**Table of minimum direct gaps for crystals of three elements**

The 18 crystals of three elements in the table are listed with their minimum direct gaps. These were obtained from calculations with PBEsol+D3(BJ) in GPAW. Before these calculations, the structures were relaxed with PBEsol. The column of mean atomic mass is derived from the formula and is not a result of the calculations.

| crystal | structure | mean atomic mass (u) | minimum direct gap (eV) |
|---|---|---|---|
| Na4H3F | P4/mmm | 14 | 4.54 |
| LiBeP | P4/nmm | 16 | 1.68 |
| Be4SeS3 | P-43m | 26 | 4.06 |
| SiGeO4 | C2/m | 27 | 4.09 |
| Si3Ge3N8 | R3 | 30 | 3.15 |
| ZnSiN2 | Pna2_1 | 30 | 3.61 |
| ZnSiN2 | R3m | 30 | 0.72 |
| ZnSiP2 | I-42d | 39 | 1.16 |
| LiInS2 | P3m1 | 46 | 0.53 |
| GaAgO2 | P6_3/mmc | 52 | 1.92 |
| IClO | R-3 | 59 | 1.40 |
| AlGa2As3 | P3m1 | 65 | 0.66 |
| MgZn2Se3 | P3m1 | 65 | 1.44 |
| RbAgO | P4/nmm | 70 | 0.72 |
| AlInAs2 | R3m | 73 | 0.53 |
| Zn4TeSe3 | Cm | 78 | 0.85 |
| AgBiS2 | R-3m | 95 | 1.07 |
| Ba4Bi2O | I4/mmm | 140 | 0.47 |

Highest value of minimum direct gap: Na4H3F, 4.54 eV. Lowest value: Ba4Bi2O, 0.47 eV. A higher mean atomic mass generally goes with a smaller minimum direct gap. MgZn2Se3 and ZnSiN2 (R3m) run against this tendency. MgZn2Se3 has the higher mean atomic mass, 65 u against 30 u, but its minimum direct gap, 1.44 eV, is larger than the 0.72 eV of ZnSiN2 (R3m).